Calculations with UPET at the PET-OMAD-S level supply the surface energy and mean nearest-neighbour distance of the 13 films that contain tellurium assembled in the table.

```json
[
  {"crystal": "Nb2Te3(100)", "crystal structure": "C2/m", "film": "18.6 Å", "surface energy (J/m²)": 0.152, "mean nearest-neighbour distance (Å)": 2.770},
  {"crystal": "MgHg4Te5(100)", "crystal structure": "I-4m2", "film": "9.2 Å", "surface energy (J/m²)": 0.184, "mean nearest-neighbour distance (Å)": 2.763},
  {"crystal": "Cd2HgTe2Se(11-20)", "crystal structure": "P3m1", "film": "6.7 Å", "surface energy (J/m²)": 0.245, "mean nearest-neighbour distance (Å)": 2.692},
  {"crystal": "MgZnHgTe3(100)", "crystal structure": "Imm2", "film": "8.9 Å", "surface energy (J/m²)": 0.251, "mean nearest-neighbour distance (Å)": 2.683},
  {"crystal": "ZnCd2Te2S(010)", "crystal structure": "Cm", "film": "4.4 Å", "surface energy (J/m²)": 0.251, "mean nearest-neighbour distance (Å)": 2.440},
  {"crystal": "Pb2TeSe(11-20)", "crystal structure": "R-3m", "film": "4.4 Å", "surface energy (J/m²)": 0.252, "mean nearest-neighbour distance (Å)": 2.879},
  {"crystal": "MgCd2Te2Se(010)", "crystal structure": "Cm", "film": "11.2 Å", "surface energy (J/m²)": 0.302, "mean nearest-neighbour distance (Å)": 2.643},
  {"crystal": "InCuTe2(010)", "crystal structure": "C2/m", "film": "6.2 Å", "surface energy (J/m²)": 0.453, "mean nearest-neighbour distance (Å)": 2.705},
  {"crystal": "TeSe(100)", "crystal structure": "C2", "film": "22.3 Å", "surface energy (J/m²)": 0.504, "mean nearest-neighbour distance (Å)": 2.662},
  {"crystal": "MgTe(110)", "crystal structure": "rock salt", "film": "12.5 Å", "surface energy (J/m²)": 0.535, "mean nearest-neighbour distance (Å)": 2.826},
  {"crystal": "PdTe(11-20)", "crystal structure": "NiAs type", "film": "8.3 Å", "surface energy (J/m²)": 0.620, "mean nearest-neighbour distance (Å)": 2.691},
  {"crystal": "ZrTe(001)", "crystal structure": "Pnma", "film": "7.0 Å", "surface energy (J/m²)": 0.789, "mean nearest-neighbour distance (Å)": 2.868},
  {"crystal": "ZrSiTe(100)", "crystal structure": "P4/nmm", "film": "20.4 Å", "surface energy (J/m²)": 1.480, "mean nearest-neighbour distance (Å)": 2.745}
]
```

At one end of the range of mean nearest-neighbour distances stands Pb2TeSe(11-20) with 2.879 Å, at the other ZnCd2Te2S(010) with 2.440 Å. Within this table, the mean nearest-neighbour distance and the surface energy show no clear relation to each other. A similar mean nearest-neighbour distance does not guarantee a similar surface energy: Pb2TeSe(11-20) and ZrTe(001), with 2.879 Å and 2.868 Å, have surface energies of 0.252 J/m² and 0.789 J/m².